Fermi velocities in a set of crystals that contain silicon

For 7 crystals that contain silicon, the Fermi velocities were calculated with revPBE using FLEUR MaX-R8.1, and the results are collected in the table below. Each structure had already been relaxed with PBEsol, and these calculations were performed on the resulting geometries. The mean atomic mass is not a calculated result but follows directly from the chemical formula.

| crystal | mean atomic mass (u) | mean Fermi velocity (×10⁵ m/s) |
|---|---|---|
| Ni3Si (Cu3Au type) | 51.0 | 1.7 |
| TiPtSi (half-Heusler) | 90.3 | 1.8 |
| CoMoSi (half-Heusler) | 61.0 | 1.9 |
| TaSiGe2 (P-4m2) | 88.6 | 3.4 |
| SrSi2 (P6/mmm) | 47.9 | 6.1 |
| Pt2Si (I4/mmm) | 139.4 | 10.6 |
| SiGe (NiAs type) | 50.4 | 11.2 |

At 11.2 ×10⁵ m/s, the Fermi velocity of SiGe exceeds that of every other entry, and at 1.7 ×10⁵ m/s, the Fermi velocity of Ni3Si is below all the rest. In this table the Fermi velocity and the mean atomic mass vary without any obvious connection to one another.